For 11 crystals of four elements, we report the formation energy, bulk modulus, volume per atom and Debye temperature as obtained from calculations with PET-MAD-S 1.6, run in UPET 0.3.1.

```
crystal	structure	formation energy (eV/atom)	bulk modulus (GPa)	volume per atom (Å³)	elastic Debye temperature (K)
AlB4As2P3	R3m	-0.232	121.9	14.0	707.98
Ca2Mg4AsN3	Cm	-0.894	82.3	15.6	533.36
Ti6VW3Si6	P312	-0.681	173.5	14.9	505.17
HfMoCN	R3m	-0.898	266.6	11.1	490.79
Nb5MoAs3C3	P3m1	-0.498	200.0	14.1	471.18
HfTiSi2Ge2	F222	-0.419	117.1	15.9	440.88
Al3GaSb3As	Cm	-0.311	53.9	27.7	285.08
Al2In4As5P	P3m1	-0.435	62.4	26.1	279.96
Mg6TeSe3S2	P3m1	-1.452	47.8	26.2	270.21
SrAgSeCl	P4/nmm	-1.655	41.9	24.5	218.10
NaLiGa2Te4	I-4	-0.735	26.9	32.2	160.87
```

The Debye temperature ranges from 160.87 K for NaLiGa2Te4 up to 707.98 K for AlB4As2P3. As a rule, though not without exceptions, the crystals whose volume per atom is larger are those whose Debye temperature is lower. An example that runs the other way is Al3GaSb3As, whose volume per atom of 27.7 Å³ is larger than the 24.5 Å³ of SrAgSeCl, while its Debye temperature, 285.08 K, is higher than the 218.10 K found for SrAgSeCl. Although the volume per atom of AlB4As2P3 is close to that of Nb5MoAs3C3, at 14.0 Å³ compared with 14.1 Å³, the two crystals have clearly different Debye temperatures, 707.98 K for AlB4As2P3 and 471.18 K for Nb5MoAs3C3.